## Transverse speed of sound, shear modulus and volume per atom across crystals that contain arsenic

For 13 crystals that contain arsenic, transverse speed of sound, shear modulus and volume per atom were calculated with PET-MAD-S 1.6 using UPET 0.3.1. The results are tabulated below.

```
crystal               transverse speed of sound (km/s)  shear modulus (GPa)  volume per atom (Å³)
Mg2AsN3 (Cmc2_1)                                  4.50                 77.4                 11.99
NbAs (I4_1md)                                     3.29                 85.9                 17.56
PdPtSbAs (P3m1)                                   1.48                 23.4                 19.31
Al7AsP6 (R3m)                                     4.25                 46.2                 20.85
Ga4As3P (Pmm2)                                    2.91                 42.3                 22.15
Ga3AlAs4 (P-4m2)                                  2.88                 40.3                 22.85
GaIn4BAs3P3 (Cm)                                  2.68                 36.8                 23.19
Zr2As3S12N (Pm)                                   1.89                 10.5                 25.18
Al4Sb2AsP (Pm)                                    3.05                 34.9                 25.34
Mg2GeSnAs4 (I-4)                                  2.43                 25.1                 26.28
MgSnAsP (I2_12_12_1)                              2.47                 23.9                 26.46
GaInBiAs (P-4m2)                                  1.94                 24.3                 30.15
K4ZnAs2 (R-3m)                                    1.94                  9.2                 36.22
```

K4ZnAs2 has the largest volume per atom in the table, 36.22 Å³. The smallest volume per atom, 11.99 Å³, belongs to Mg2AsN3. A larger volume per atom generally goes with a lower shear modulus in this set. An exception: the volume per atom of GaIn4BAs3P3 is larger than that of PdPtSbAs (23.19 Å³ against 19.31 Å³), whereas its shear modulus is higher (36.8 GPa against 23.4 GPa).